Electron affinity, ionisation energy and minimum direct gap of films that contain oxygen

I calculated the electron affinity, ionisation energy and minimum direct gap of 11 films that contain oxygen with PBE, running SIESTA, and set out the values in the table below.

\begin{tabular}{lrrrrr}
\hline
crystal & crystal structure & film & electron affinity (eV) & ionisation energy (eV) & minimum direct gap (eV) \\
\hline
TiGeO4(100) & Cmmm & 9.7 Å & 6.474 & 7.4 & 0.9 \\
Sr4Sb2O(100) & I4/mmm & 5.0 Å & 1.175 & 2.6 & 1.4 \\
ScInCdO4(11-20) & R3m & 3.5 Å & 3.988 & 5.8 & 1.8 \\
Mg3CdO4(010) & Cm & 5.1 Å & 3.288 & 5.2 & 1.9 \\
LaAlCu2O4(11-20) & – & 8 Å, Al at the surface & 3.297 & 5.4 & 2.1 \\
CsNa2BO3(100) & Pmmn & 14.7 Å & 1.631 & 3.7 & 2.2 \\
Y2O3(0001) & R-3c & 5.1 Å & 0.592 & 3.2 & 2.9 \\
ZrO2(100) & P4\_2/nmc & 9.0 Å & 2.081 & 4.9 & 3.0 \\
LuTaO4(010) & C2/c & 10.9 Å & 3.370 & 6.9 & 3.6 \\
SiO2(0001) & P3\_121 & 16.4 Å & 4.645 & 8.4 & 3.8 \\
TaAlO4(001) & C2/m & 18.6 Å & 3.071 & 6.8 & 3.9 \\
\hline
\end{tabular}

- By and large, electron affinity and ionisation energy move in the same direction in this table.
- Consider LaAlCu2O4(11-20) and TaAlO4(001). The electron affinity is 3.297 eV for LaAlCu2O4(11-20) and 3.071 eV for TaAlO4(001), so LaAlCu2O4(11-20) has the larger electron affinity. Its ionisation energy, however, is lower: 5.4 eV, as against 6.8 eV.
- No crystal in the table exceeds SiO2(0001) in ionisation energy (8.4 eV), and none falls below Sr4Sb2O(100) (2.6 eV).